## How bismuth-doped crystals compare in substitution energy and change in volume per atom

For 16 bismuth-doped crystals, the substitution energy and change in volume per atom were calculated with PBEsol in VASP, and the table gathers the results.

```
crystal      crystal structure                                                              defect  substitution energy (eV)  change in volume (%)
ZnCd3TeSe3                P3m1                                          Bi-doped, cell of 32 atoms                       1.8                   0.4
Si5Sn                     P3m1                                          Bi-doped, cell of 24 atoms                       1.0                   0.4
Si3Sn                     P3m1                                          Bi-doped, cell of 36 atoms                       0.9                   0.6
In                         bcc                                          Bi-doped, cell of 32 atoms                       0.0                   0.9
Si5SnC6                     R3                                          Bi-doped, cell of 48 atoms                       3.2                   1.1
Sn4TeS7                    R3m                                          Bi-doped, cell of 24 atoms                       1.1                   1.4
Cd4Te3Se                 P-43m                                          Bi-doped, cell of 32 atoms                       2.1                   1.4
Si6Ge7Sn                    R3                                          Bi-doped, cell of 42 atoms                       1.5                   1.5
Si3Ge5                   P-43m                                          Bi-doped, cell of 32 atoms                       1.4                   1.8
Si7Ge                     P3m1                                          Bi-doped, cell of 32 atoms                       1.6                   1.9
Si3Ge                       R3                                          Bi-doped, cell of 24 atoms                       1.4                   2.7
Hf3SnO8                   Immm                                          Bi-doped, cell of 24 atoms                       8.3                   2.8
Zn2Cd3Se2S3                 Cm                                          Bi-doped, cell of 30 atoms                       2.9                   3.0
Ba2TiSnO6                 Amm2                                          Bi-doped, cell of 40 atoms                       7.2                   3.1
MgZnCdO3                  P3m1  Bi-doped, −1% biaxial strain in the (0001) plane, cell of 24 atoms                       6.0                   4.6
K2BaMgP2O8               P-3m1                                          Bi-doped, cell of 42 atoms                       8.5                   5.0
```

As a rule, though not without exceptions, the substitution energy is higher where the change in volume per atom is larger. Bi-doped Si3Ge and Bi-doped Si5SnC6 do not fit the pattern. The change in volume per atom of Bi-doped Si3Ge, 2.7 %, is larger than that of Bi-doped Si5SnC6, 1.1 %, but its substitution energy is lower: 1.4 eV versus 3.2 eV. Averaged over the 4 crystals that contain oxygen, the substitution energy comes to 7.5 eV. For the others it is 1.6 eV.

Each defect is neutral, and any atom added or removed is taken from or given to the pure element.